The values in this table are Debye temperature, elastic constant C44 and elastic constant C33 for 17 crystals that contain oxygen, calculated in LAMMPS 22 Jul 2025 at the rigid-ion Morse level.

```json
[
  {"crystal": "Sr2CaO3 (P-3m1)", "elastic Debye temperature (K)": 425.9, "C44 (GPa)": 66, "C33 (GPa)": 135.4},
  {"crystal": "ZnCoO2 (P3m1)", "elastic Debye temperature (K)": 378.2, "C44 (GPa)": 41, "C33 (GPa)": 154.2},
  {"crystal": "MgZn4O5 (I-4m2)", "elastic Debye temperature (K)": 391.7, "C44 (GPa)": 66, "C33 (GPa)": 163.9},
  {"crystal": "Zn5CoO6 (P3m1)", "elastic Debye temperature (K)": 381.4, "C44 (GPa)": 43, "C33 (GPa)": 168.8},
  {"crystal": "ZnO (wurtzite)", "elastic Debye temperature (K)": 385.3, "C44 (GPa)": 43, "C33 (GPa)": 178.0},
  {"crystal": "MgO (P6_3mc)", "elastic Debye temperature (K)": 487.3, "C44 (GPa)": 29, "C33 (GPa)": 181.2},
  {"crystal": "SrO (NiAs type)", "elastic Debye temperature (K)": 354.4, "C44 (GPa)": 38, "C33 (GPa)": 182.0},
  {"crystal": "ZrTiO4 (I-4m2)", "elastic Debye temperature (K)": 597.3, "C44 (GPa)": 53, "C33 (GPa)": 245.3},
  {"crystal": "MgTiO3 (R-3)", "elastic Debye temperature (K)": 692.1, "C44 (GPa)": 57, "C33 (GPa)": 267.6},
  {"crystal": "TiSi2SnO8 (I-4m2)", "elastic Debye temperature (K)": 654.2, "C44 (GPa)": 89, "C33 (GPa)": 291.0},
  {"crystal": "Mg3ZnO4 (P4/mmm)", "elastic Debye temperature (K)": 754.0, "C44 (GPa)": 109, "C33 (GPa)": 302.0},
  {"crystal": "Sr3ZrTi2O9 (P-3m1)", "elastic Debye temperature (K)": 600.8, "C44 (GPa)": 88, "C33 (GPa)": 307.3},
  {"crystal": "Mg3ZnGe2O8 (R-3m)", "elastic Debye temperature (K)": 651.4, "C44 (GPa)": 79, "C33 (GPa)": 316.7},
  {"crystal": "BaSrZrSnO6 (P4/mmm)", "elastic Debye temperature (K)": 541.1, "C44 (GPa)": 83, "C33 (GPa)": 326.3},
  {"crystal": "CaTiAl2O6 (P4/mmm)", "elastic Debye temperature (K)": 603.3, "C44 (GPa)": 55, "C33 (GPa)": 330.1},
  {"crystal": "Mg2ZrTiO6 (P4/mmm)", "elastic Debye temperature (K)": 710.6, "C44 (GPa)": 72, "C33 (GPa)": 372.6},
  {"crystal": "TiO2 (P4_2/mnm)", "elastic Debye temperature (K)": 844.3, "C44 (GPa)": 135, "C33 (GPa)": 456.6}
]
```

Of all the entries, TiO2 comes out with the highest Debye temperature (844.3 K) and SrO with the lowest (354.4 K). In most cases, a crystal whose elastic constant C33 is higher also has a Debye temperature that is higher. An example that does not fit is SrO against Sr2CaO3: 182.0 GPa against 135.4 GPa in elastic constant C33, but 354.4 K against 425.9 K in Debye temperature, so the Debye temperature of SrO is lower. A similar case is BaSrZrSnO6 against MgTiO3. The elastic constant C33 of BaSrZrSnO6 is higher (326.3 GPa versus 267.6 GPa), but its Debye temperature of 541.1 K is lower than the 692.1 K of MgTiO3.